# Minimum optical phonon frequency and basal-plane Drude plasma energy for a set of crystals of space group R3m

The table below lists the minimum optical phonon frequency and basal-plane Drude plasma energy of 9 crystals of space group R3m, all calculated with PBEsol in the unnamed code.

| crystal | min. optical phonon at Γ (cm⁻¹) | basal-plane Drude plasma energy (eV) |
|---|---|---|
| WGeC2 | 89.75 | 4.1 |
| TaMoC2 | 94.57 | 4.6 |
| Zr3CN | 108.24 | 3.2 |
| TaMoN | 109.68 | 4.8 |
| HfVMoC2 | 115.83 | 3.9 |
| HfTaC | 134.10 | 4.4 |
| VWCS | 169.09 | 5.3 |
| VWCN | 192.10 | 6.2 |
| TiMoC | 220.50 | 3.4 |

Knowing the minimum optical phonon frequency of a crystal in this set says little about its basal-plane Drude plasma energy. The minimum optical phonon frequency ranges from 89.75 cm⁻¹ for WGeC2 to 220.50 cm⁻¹ for TiMoC.